So far, 14 crystals that contain titanium have been calculated with optB88-vdW in CP2K, and their mean nearest-neighbour distance and density are listed in the table. As for the mean atomic mass, it is given by the formula rather than computed.

```
crystal,mean atomic mass (u),mean nearest-neighbour distance (Å),density (g/cm³)
Ti3AlC2 (P6_3/mmc),32,2.24,4.212
Ti2Se2C (I4/mmm),53,2.30,4.446
Ti4TeSe3C2 (Amm2),58,2.33,4.609
Ti4Te3SeC2 (Amm2),68,2.37,4.973
KLaTi2O6 (Fm-3m),37,2.12,5.096
Ti3CN2 (C2/m),31,2.12,5.212
TiSiGe (Fdd2),50,2.60,5.298
ZrHf2TiSe8 (P-3m1),94,2.67,6.220
TiWTe2Se2 (P3m1),107,2.65,7.127
HfTi4N5 (Immm),44,2.13,7.256
TiMoGe2 (P-6m2),72,2.67,7.274
TiPd (CsCl type),77,2.75,8.029
TiTaSi (P4/nmm),86,2.61,8.511
TiAlPt2 (P4/mmm),116,2.69,12.796
```

In general, the mean nearest-neighbour distance is larger where the density is higher, with some exceptions. Against this trend, HfTi4N5 has a higher density than Ti4Te3SeC2 (7.256 g/cm³ and 4.973 g/cm³), but its mean nearest-neighbour distance of 2.13 Å is smaller than the 2.37 Å of Ti4Te3SeC2. For the rest of the table the mean density is 7.512 g/cm³, whereas the 5 crystals that contain carbon average 4.690 g/cm³.

From calculations of this kind alone, it cannot be said whether every one of these crystals can be made. Some exist only on paper.